VASP 6.6.1 calculations with RPBE supplied the effective hole masses of the 6 crystals that contain sulfur tabulated below. The geometries used here come from an earlier relaxation with PBEsol. Only the formula is needed for the mean atomic mass, which is therefore not a result of the calculations.

```
crystal    structure  mean atomic mass (u)  hole mass (mₑ)
Ca6SeSO4       P-3m1                  34.6             0.6
ZrS2          Pca2_1                  51.8             0.4
Hf4SeS7          R3m                  84.8             0.5
In2TeS        Pmn2_1                  97.3             0.4
Tl3AsS3          R3m                 112.0             0.4
Tl3AsSe2S         Cm                 125.4             0.3
```

The effective hole mass and the mean atomic mass mostly move in opposite directions in this table. Compared with ZrS2, Hf4SeS7 has a larger effective hole mass, 0.5 mₑ against 0.4 mₑ. Even so, its mean atomic mass of 84.8 u is higher than that of ZrS2, 51.8 u. Between Tl3AsSe2S, at 0.3 mₑ, and Ca6SeSO4, at 0.6 mₑ, lie all other effective hole masses of the table.